### Formation energy, mean nearest-neighbour distance and density across a set of crystals of space group Pn-3m

The values in this table were calculated, not taken from elsewhere: formation energy, mean nearest-neighbour distance and density for 8 crystals of space group Pn-3m, from SevenNet-0 runs in SevenNet. The mean atomic mass was not a result of the calculations but followed from the formula.

| crystal | mean atomic mass (u) | formation energy (eV/atom) | mean nearest-neighbour distance (Å) | density (g/cm³) |
|---|---|---|---|---|
| Mg3P2 | 27 | -0.521 | 2.619 | 2.0 |
| Mg3As2 | 45 | -0.503 | 2.694 | 3.1 |
| Cu2O | 48 | -0.426 | 1.854 | 6.1 |
| Mg3Sb2 | 63 | -0.281 | 2.873 | 3.6 |
| Mg3Bi2 | 98 | -0.107 | 2.972 | 5.0 |
| Zn3P2 | 52 | -0.049 | 2.474 | 4.6 |
| Cd3Bi2 | 151 | 0.112 | 3.040 | 7.2 |
| Sn3Bi2 | 155 | 0.126 | 3.182 | 6.5 |

There was a general tendency for a higher formation energy to go with a higher density. One exception was Zn3P2: its formation energy was higher than that of Cu2O (-0.049 eV/atom against -0.426 eV/atom), yet its density was lower (4.6 g/cm³ against 6.1 g/cm³).